## Effective electron mass and minimum direct gap across a set of single layers

Here we collect 8 single layers and list their effective electron mass and minimum direct gap. All values were calculated with LDA, using GPAW.

```
crystal     electron mass (mₑ)  minimum direct gap (eV)
Ba2GeSnSe4               0.269                    0.478
Sn2TeSe                  0.084                    0.482
MgSi2GeO6                1.116                    3.876
GeS                      0.095                    0.574
CdI2                     0.422                    2.596
CdSnSe2                  0.288                    1.684
MgCl2                    0.382                    6.044
Mo2TeS3                  0.597                    1.559
```

As a rule, the crystals with a larger minimum direct gap also have a larger effective electron mass, though the rule is not strict. A counterexample is MgCl2, which has a larger minimum direct gap than Mo2TeS3 (6.044 eV against 1.559 eV) and still an effective electron mass that is smaller (0.382 mₑ against 0.597 mₑ). It helps to group the crystals. Those that contain selenium, 3 in all, have a mean effective electron mass of 0.214 mₑ, while the others come to 0.522 mₑ.